**Worked example: the density, volume per atom and formation energy of crystals of four elements**

The following table gives calculated values for the density, volume per atom and formation energy of 7 crystals of four elements. The calculations were carried out in UPET with PET-MAD-S 1.6. We should point out that the mean atomic mass is simply obtained from the formula and was not calculated.

```
crystal,structure,density (g/cm³),volume per atom (Å³),mean atomic mass (u),formation energy (eV/atom)
CuGeAsS,R3m,5.0,20.23,60.8,-0.27
Ti6V3WSi6,P312,5.7,14.49,49.5,-0.77
GeBiSbTe4,C2/m,7.1,30.73,130.5,0.03
Nb2MoCN2,P3m1,8.2,10.82,53.6,-0.90
Hf3Ti2MoN6,P-62m,10.7,10.49,67.6,-1.68
Ta4NbMoC6,Cm,12.4,11.03,82.1,-0.60
TaWCN,Pmn2_1,15.2,10.70,97.7,-0.66
```

Broadly speaking, the volume per atom increases with the formation energy in this set, so that a higher formation energy generally means a larger volume per atom. The trend does not hold for Ta4NbMoC6 and Ti6V3WSi6. Although the formation energy of Ta4NbMoC6 is higher (-0.60 eV/atom compared with -0.77 eV/atom), its volume per atom of 11.03 Å³ is smaller than the 14.49 Å³ of Ti6V3WSi6. It is useful to divide the table into two groups. For the 3 crystals that contain nitrogen, the mean volume per atom is 10.67 Å³. For the other crystals it is 19.12 Å³. The volume per atom ranges from 10.49 Å³ for Hf3Ti2MoN6 to 30.73 Å³ for GeBiSbTe4.